For 8 crystals of four elements we give the density, effective electron mass and formation energy. All values were computed with LDA using VASP 6.6.1.

```
crystal,structure,density (g/cm³),electron mass (mₑ),formation energy (eV/atom)
Cs2TlBiF6,Fm-3m,6.072,0.416,-2.5848
YInCdO4,R3m,6.168,0.207,-2.3026
MgZn2CdO4,Pm,5.534,0.171,-1.8907
Li3Hg2SbO6,C2/m,7.844,0.311,-1.5613
RbKPb2O3,R-3m,6.316,0.285,-1.4457
MgZrAlIr,F-43m,8.665,1.203,-0.6833
MgCd3Te2Se2,P3m1,5.367,0.076,-0.5499
ScNbCo2Bi2,R3m,10.292,0.929,-0.4022
```

Where the effective electron mass is larger, the density is mostly higher too. Compare Cs2TlBiF6 with RbKPb2O3: the effective electron mass is 0.416 mₑ and 0.285 mₑ respectively, so Cs2TlBiF6 has the larger effective electron mass, yet its density is lower (6.072 g/cm³ against 6.316 g/cm³). The extremes of density are ScNbCo2Bi2 with 10.292 g/cm³ and MgCd3Te2Se2 with 5.367 g/cm³. The 3 crystals that contain cadmium have a mean density of 5.690 g/cm³. The others average 7.838 g/cm³.